For 18 films with (111) faces, the work function and mean nearest-neighbour distance were computed at the PBEsol level with VASP 6.6.1. The results are collected in the table.

```
crystal         crystal structure                     film  work function (eV)  mean nearest-neighbour distance (Å)
Fe(111)                       bcc                    7.2 Å                 4.1                               2.3364
Co3Pt2(111)                     –  10 Å, Pt at the surface                 5.3                               2.4354
Mg3Pd(111)             Cu3Au type                    7.2 Å                 4.0                               2.8209
InAg6Sn(111)                    –  10 Å, Sn at the surface                 4.5                               2.8987
LaIn3(111)                      –   8 Å, In at the surface                 3.6                               3.2036
MgAg3(111)             Cu3Au type                    7.1 Å                 4.3                               2.8714
Ni(111)                       fcc                   14.0 Å                 5.2                               2.4353
Fe3Ni(111)             Cu3Au type                   10.0 Å                 5.1                               2.4562
Co2Rh3(111)                     –  11 Å, Co at the surface                 4.8                               2.5352
Mg6Sc5In9(111)                  –  13 Å, Mg at the surface                 3.8                               3.0567
Y2Pd3Sn3(111)                   –  11 Å, Pd at the surface                 3.2                               2.7832
NiAu3(111)             Cu3Au type                    6.8 Å                 5.4                               2.7293
TiAl2(111)               fluorite                   17.8 Å                 4.5                               2.6340
Sc3Al(111)                      –  10 Å, Sc at the surface                 3.8                               3.0116
Ni3Au2(111)                     –  10 Å, Au at the surface                 5.1                               2.4377
Ru2P(111)            antifluorite                    9.5 Å                 4.8                               2.3557
In(111)                         –   9 Å, In at the surface                 4.0                               3.1589
Ru(111)                       fcc                   13.0 Å                 5.1                               2.6113
```

Where the work function is larger, the mean nearest-neighbour distance is, as a rule, smaller. This tendency is not followed by NiAu3(111) and Fe(111). Although NiAu3(111) has the larger work function (5.4 eV against 4.1 eV), its mean nearest-neighbour distance is larger (2.7293 Å against 2.3364 Å). For In(111) relative to Y2Pd3Sn3(111), too, the tendency is not observed. With 4.0 eV against 3.2 eV, the work function of In(111) is larger, whereas its mean nearest-neighbour distance of 3.1589 Å is larger than the value of 2.7832 Å found for Y2Pd3Sn3(111). The work function ranges from 3.2 eV for Y2Pd3Sn3(111) to 5.4 eV for NiAu3(111). For the 4 crystals that contain nickel, the work function averages 5.2 eV, whereas the remaining crystals average 4.3 eV.